**Films with (110) faces: ionisation energy and electron affinity**

The table lists the ionisation energy and electron affinity of 8 films with (110) faces. All values were calculated with optB88-vdW in CP2K. The structures come from an earlier relaxation with PBEsol.

| crystal | crystal structure | film | ionisation energy (eV) | electron affinity (eV) |
|---|---|---|---|---|
| BaSrS2(110) | – | 8 Å, Ba at the surface | 3.777 | 1.864 |
| SrSnS2(110) | – | 8 Å, Sn at the surface | 5.400 | 4.354 |
| SiGe(110) | zinc blende | 11.8 Å, H-capped | 4.763 | 3.535 |
| InBi(110) | zinc blende | 11.8 Å | 4.217 | 4.196 |
| LuNiSb(110) | half-Heusler | 4.4 Å | 3.586 | 3.440 |
| SrS(110) | – | 8 Å, Sr at the surface | 4.398 | 2.255 |
| ZrSnS4(110) | Imma | 5.1 Å | 6.168 | 5.011 |
| PdSe2(110) | Pa-3 | 4.5 Å | 5.215 | 5.149 |

Crystals with a higher ionisation energy tend to have a larger electron affinity as well. Not every crystal fits. BaSrS2(110) has the higher ionisation energy (3.777 eV, against 3.586 eV for LuNiSb(110)) but the smaller electron affinity (1.864 eV, against 3.440 eV). The electron affinity is largest for PdSe2(110), at 5.149 eV, and smallest for BaSrS2(110), at 1.864 eV. The 3 crystals that contain strontium have a mean electron affinity of 2.824 eV. For the others, the mean is 4.266 eV.